## Point defects in crystals that contain zinc: outward shift of the neighbours, gap between filled and empty levels and defect formation energy

This entry records calculated outward shift of the neighbours, gap between filled and empty levels and defect formation energy for 11 point defects in crystals that contain zinc. All values were obtained with PBEsol as implemented in the unnamed plane-wave code.

```json
[
  {"crystal": "MgZnO2", "crystal structure": "R-3m", "defect": "Mg-on-Zn antisite, cell of 64 atoms", "mean outward shift of neighbours (Å)": -0.02, "gap between filled and empty levels (eV)": 2.65, "defect formation energy (eV)": -2.841},
  {"crystal": "Zn5Te2S3", "crystal structure": "C2", "defect": "Te vacancy, cell of 39 atoms", "mean outward shift of neighbours (Å)": -0.17, "gap between filled and empty levels (eV)": 1.74, "defect formation energy (eV)": 2.937},
  {"crystal": "Zn2SeS", "crystal structure": "P3m1", "defect": "S vacancy, cell of 35 atoms", "mean outward shift of neighbours (Å)": -0.25, "gap between filled and empty levels (eV)": 1.49, "defect formation energy (eV)": 3.817},
  {"crystal": "TiZnO3", "crystal structure": "R-3", "defect": "O vacancy, cell of 39 atoms", "mean outward shift of neighbours (Å)": -0.12, "gap between filled and empty levels (eV)": 1.28, "defect formation energy (eV)": 4.973},
  {"crystal": "Zn2CdHgS4", "crystal structure": "Cm", "defect": "S vacancy (next to 3 Cd and 1 Zn), +1% biaxial strain in the (10-10) plane, cell of 31 atoms", "mean outward shift of neighbours (Å)": -0.23, "gap between filled and empty levels (eV)": 1.00, "defect formation energy (eV)": 2.518},
  {"crystal": "ZnCdHg2Te4", "crystal structure": "I-4", "defect": "Cd-on-Zn antisite, cell of 32 atoms", "mean outward shift of neighbours (Å)": 0.14, "gap between filled and empty levels (eV)": 0.02, "defect formation energy (eV)": 0.082},
  {"crystal": "ZnCd5Te5S", "crystal structure": "P3m1", "defect": "Cd vacancy (site 3 of 5), cell of 35 atoms", "mean outward shift of neighbours (Å)": -0.29, "gap between filled and empty levels (eV)": 0.00, "defect formation energy (eV)": 2.446},
  {"crystal": "ZnHg2Te3", "crystal structure": "Cm", "defect": "Zn vacancy (site 1 of 2), cell of 23 atoms", "mean outward shift of neighbours (Å)": -0.18, "gap between filled and empty levels (eV)": 0.00, "defect formation energy (eV)": 1.743},
  {"crystal": "Zn2Hg3Te4Se", "crystal structure": "R3m", "defect": "Zn vacancy (next to 3 Se and 1 Te), cell of 29 atoms", "mean outward shift of neighbours (Å)": 0.08, "gap between filled and empty levels (eV)": 0.00, "defect formation energy (eV)": 1.575},
  {"crystal": "HgZnTe2", "crystal structure": "P6_3mc", "defect": "Hg-on-Zn antisite, cell of 32 atoms", "mean outward shift of neighbours (Å)": 0.13, "gap between filled and empty levels (eV)": 0.00, "defect formation energy (eV)": 0.478},
  {"crystal": "ZnCu2GeS4", "crystal structure": "I-42m", "defect": "Cu vacancy, cell of 31 atoms", "mean outward shift of neighbours (Å)": -0.09, "gap between filled and empty levels (eV)": 0.00, "defect formation energy (eV)": 0.731}
]
```

On the whole, the defect formation energy is lower where the outward shift of the neighbours is larger, though the tendency is not strict. Comparing the O vacancy in TiZnO3 with the Cd vacancy in ZnCd5Te5S gives a counterexample. The outward shift of the neighbours is larger for the O vacancy in TiZnO3 (-0.12 Å against -0.29 Å), while the defect formation energy is higher (4.973 eV against 2.446 eV). For the defect energies, the defects are neutral and atoms are exchanged with the pure elements.